## Computed band gap and formation energy for crystals that contain lead

The band gap and formation energy of the 7 crystals that contain lead in the following table are calculated values, obtained with rev-vdW-DF2 as implemented in VASP. The mean atomic mass is fixed by the formula of each crystal and is therefore not a calculated quantity.

| crystal | structure | mean atomic mass (u) | band gap (eV) | formation energy (eV/atom) |
|---|---|---|---|---|
| TiZnPbO4 | I4mm | 54.92 | 0.28 | −1.79 |
| HgPb2I6 | P3m1 | 152.93 | 1.22 | −0.79 |
| SnPb3Br8 | P-6m2 | 114.96 | 2.33 | −1.00 |
| Pb2Te5SeC | P3m1 | 127.04 | 0.00 | 0.38 |
| ZnPbBiCl | P-6m2 | 129.25 | 0.00 | −0.36 |
| Pb2TeSe | Pmmm | 155.24 | 0.32 | −0.48 |
| MnPb | P2_13 | 131.07 | 0.00 | 0.55 |

In general, a larger band gap goes along with a lower formation energy in this set. HgPb2I6 and TiZnPbO4 go against this: HgPb2I6 has the larger band gap of the two (1.22 eV against 0.28 eV), yet its formation energy is higher (−0.79 eV/atom against −1.79 eV/atom).